The following table collects calculated mean nearest-neighbour distance and Young's modulus for 11 crystals that contain platinum. We obtain them with PET-OMat-S in UPET 0.3.1. We take the mean atomic mass from the chemical formula. No calculation is needed for it.

```
crystal,mean atomic mass (u),mean nearest-neighbour distance (Å),Young's modulus (GPa)
GaIn5Pt3 (I-4m2),137,2.758,62.97
PdPt2Te3 (Cmc2_1),147,2.737,37.17
LuFePt (Imma),142,2.693,159.51
Hf2PdPtSiGe (Pmm2),127,2.634,164.07
Zr2NiPtGe2 (P-4m2),97,2.589,178.06
TiPtSi2 (Pmc2_1),75,2.500,137.69
Fe2Co2Ni7Pt (Pmm2),70,2.483,236.05
MnFe4Co3Pt2 (Pm),85,2.481,180.67
NiPd2PtSiGe3 (Pm),89,2.444,126.17
Ti4Ni3PtSi4 (P-43m),56,2.435,221.53
Ni3PdPt4Si8 (Pm),80,2.370,176.33
```

The Young's modulus ranges from 37.17 GPa for PdPt2Te3 to 236.05 GPa for Fe2Co2Ni7Pt. The mean atomic mass and the Young's modulus tend to move in opposite directions: a higher mean atomic mass usually comes with a lower Young's modulus. The tendency does not hold for Zr2NiPtGe2 and TiPtSi2. Although Zr2NiPtGe2 has a higher mean atomic mass (97 u against 75 u), its Young's modulus is higher than that of TiPtSi2 (178.06 GPa against 137.69 GPa). Splitting the table, we find a mean Young's modulus of 187.63 GPa for the 5 crystals that contain nickel and of 123.68 GPa for all others.